Net spin moments per atom of crystals of space group Cmm2

For 7 crystals of space group Cmm2, the net spin moments per atom were calculated with PBE in FLEUR MaX-R8.1, and the results are collected below. The calculations use crystal structures that had already been relaxed with another method, PBEsol. The column with the mean atomic mass comes from the formula of each crystal, not from the calculations. The calculations treat all candidates alike, but they do not show whether each can be made, and some of these crystals are purely hypothetical.

| crystal | net moment per atom (μB) | mean atomic mass (u) |
|---|---|---|
| HfTi2VO8 | 0.08 | 37.76 |
| MnFe7B4 | 1.00 | 40.76 |
| Fe7NiB4 | 1.01 | 41.07 |
| MnFe2CoB2 | 0.81 | 41.20 |
| HfTiNb2O8 | 0.15 | 45.01 |
| MnFe2PtB2 | 0.87 | 63.89 |
| Co5Ir3 | 0.90 | 108.92 |

Knowing the mean atomic mass of one of these crystals tells us little about its net spin moment per atom. The 4 crystals that contain boron have a mean net spin moment per atom of 0.92 μB, against 0.38 μB for the others. At 1.01 μB, the net spin moment per atom of Fe7NiB4 is the largest in the table. At the other end stands HfTi2VO8, whose net spin moment per atom of 0.08 μB is the smallest.